# Minimum direct gaps of crystals of four elements

I calculated the minimum direct gaps of 9 crystals of four elements with HSE06 in VASP, and the table below lists the results. The geometries come from an earlier relaxation with r2SCAN+rVV10. I did not calculate the mean atomic mass. It comes from the chemical formula alone.

```
crystal       structure  mean atomic mass (u)  minimum direct gap (eV)
AlBPN              Pmm2                  20.7                    0.754
Ni2P2Se3S3           R3                  51.2                    2.615
TaSn2BiO6          Pmm2                  72.3                    2.626
BaSnBr2O2          P4mm                  74.6                    0.839
ScPbPBr2          P-6m2                  88.6                    1.709
WMoTeSe3          P-3m1                 107.4                    1.467
GeBi3SbSe7         P3m1                 114.5                    0.723
Tl3AsSeS2            Cm                 118.7                    1.464
Sn3Bi6Te11Se         Cm                 147.3                    0.883
```

Knowing the minimum direct gap of a crystal in this table tells me little about its mean atomic mass. In this set the minimum direct gap is smallest for GeBi3SbSe7 (0.723 eV) and largest for TaSn2BiO6 (2.626 eV).